Below are electron affinity, ionisation energy and band gap of 18 single layers. They come from r2SCAN+D4 calculations run in VASP. Before these calculations, the structures had been relaxed with PBE+D3(BJ).

```
crystal      electron affinity (eV)  ionisation energy (eV)  band gap (eV)
BiSb3Te4Se2                   4.178                     5.1            0.9
BiSb3Te6                      4.111                     5.1            1.0
Bi3SbTe6                      4.217                     5.4            1.2
GaTe                          3.738                     5.6            1.8
MgIn2Se4                      4.328                     5.6            1.3
Bi2Te3                        4.234                     5.6            1.4
Bi4Te3S3                      4.940                     5.7            0.7
In3TeSeS                      4.128                     6.1            2.0
GaSe                          3.582                     6.1            2.5
Bi2Se3                        4.919                     6.2            1.3
Al2SeS                        3.922                     6.3            2.4
CaHBr                         2.407                     7.2            4.8
CdBr2                         3.667                     7.6            3.9
Bi4BrCl3O4                    4.614                     7.7            3.1
SI2O6                         5.276                     7.7            2.5
BiClO                         4.569                     7.8            3.2
AlOF                          1.700                     8.4            6.7
LiIO4                         5.825                     8.9            3.1
```

Of all entries, AlOF has the largest band gap (6.7 eV). Bi4Te3S3 has the smallest (0.7 eV). Crystals with a larger band gap mostly have a higher ionisation energy as well. One exception involves CaHBr and LiIO4. Of the two, CaHBr has the larger band gap, 4.8 eV to 3.1 eV. Its ionisation energy, at 7.2 eV, is lower than the 8.9 eV of LiIO4. Bi3SbTe6 likewise runs against the tendency when compared with Bi4Te3S3. The band gap of Bi3SbTe6 is 1.2 eV, which is larger than the 0.7 eV of Bi4Te3S3. Its ionisation energy, however, is 5.4 eV and thus lower than 5.7 eV. Averaged over the 7 crystals that contain tellurium, the band gap is 1.3 eV. The remaining crystals give 3.2 eV.